### Crystals of space group Ibam: volume per atom and density

The table below gives the volume per atom and density of 11 crystals of space group Ibam, as calculated with MACE-MPA-0 in MACE.

```
crystal     volume per atom (Å³)  density (g/cm³)
Cs2MnTe2                  44.856            4.264
Ba2ZnBi2                  38.593            6.523
Cs2MnSe2                  37.471            4.243
Sr2HgBi2                  36.749            7.174
Cs2MnS2                   34.160            3.742
Rb2MnS2                   30.402            3.168
K2NaAlAs2                 27.367            2.812
NaAlHg2As2                26.019            6.393
Na3AlP2                   22.491            1.943
W                         16.648           18.337
Mo                        16.209            9.830
```

Of the crystals in the table, W has the highest density, at 18.337 g/cm³, and Na3AlP2 the lowest, at 1.943 g/cm³. No clear relation between the volume per atom and the density can be discerned in this table. The density equals the mean atomic mass divided by the volume per atom. With the mass in u and the volume in Å³, multiplication by 1.6605 gives the density in g/cm³.